For 9 crystals that contain germanium, the table gives the elastic constant C13, elastic constant C11 and minimum optical phonon frequency as calculated with rVV10 in the unnamed plane-wave code.

```
crystal            C13 (GPa)  C11 (GPa)  min. optical phonon at Γ (cm⁻¹)
Sc2Ge2S5 (P-3m1)       21.95        110                            −43.8
Sc2GeTe4 (R-3m)        18.63         72                             41.3
GePbSe3 (P3m1)         37.12         68                             29.8
Sc4GeTe7 (P-3m1)       17.16         72                             16.2
CuGeO2 (P4/nmm)        25.05        143                           −117.9
ScGe2SbTe5 (P3m1)      27.13         77                             11.3
HgGe2Br6 (P-3m1)       13.17         42                             16.6
CdGe2Cl6 (P-3m1)       14.15         50                             21.3
Sc3GeSbSe7 (P3m1)      19.18         89                             16.6
```

With 143 GPa, CuGeO2 tops the table in elastic constant C11, and HgGe2Br6 comes last with 42 GPa. The data show a broad trend in which the elastic constant C11 is lower where the minimum optical phonon frequency is higher. The tendency does not hold for Sc2GeTe4 and HgGe2Br6. With a minimum optical phonon frequency of 41.3 cm⁻¹, Sc2GeTe4 exceeds HgGe2Br6 (16.6 cm⁻¹) in this respect, but its elastic constant C11 of 72 GPa is higher than that of HgGe2Br6, which is 42 GPa.

Negative entries in the table denote imaginary phonon frequencies, which show that the structure is not stable in this form.